Calculated density, lattice parameter a and density of states near the Fermi level for crystals of space group P3m1 that contain gold

This table lists the density, lattice parameter a and density of states near the Fermi level of 11 crystals of space group P3m1 that contain gold. The values were calculated with LDA in GPAW 26.7.0.

```
crystal,density (g/cm³),a (Å),DOS within 0.2 eV of the Fermi level (states/eV per atom)
InAuSe2,7.30,4.261,0.19
Ni2AuPtSi2,11.63,3.829,0.36
InAuTe2,7.43,4.486,0.25
CoCuAuSn,11.27,3.915,0.62
AuPdSnSb,10.87,4.172,0.39
InAuSb2,7.69,4.246,0.52
Al3CoAu,7.60,4.091,0.23
InAuPdSn,11.04,4.132,0.48
Tl3CoAu,14.18,4.610,0.41
InAuS2,6.65,4.079,0.19
GaAuTe2,7.40,4.381,0.37
```

A mean density of states near the Fermi level of 0.50 states/eV per atom is found for the 3 crystals that contain tin. The remaining crystals give a mean of 0.32 states/eV per atom. The density of states near the Fermi level and the density seem to rise together. There may be exceptions to this. The trend does not hold for InAuSb2 and Ni2AuPtSi2. InAuSb2 has a density of states near the Fermi level of 0.52 states/eV per atom, while Ni2AuPtSi2 has 0.36 states/eV per atom. However, InAuSb2 has a density of 7.69 g/cm³, which is lower than the 11.63 g/cm³ of Ni2AuPtSi2.

Densities from LDA are usually slightly too high. This is because its volumes are slightly smaller than measured. Some of these crystals exist only on paper. Calculations like ours cannot show whether all of them can be made.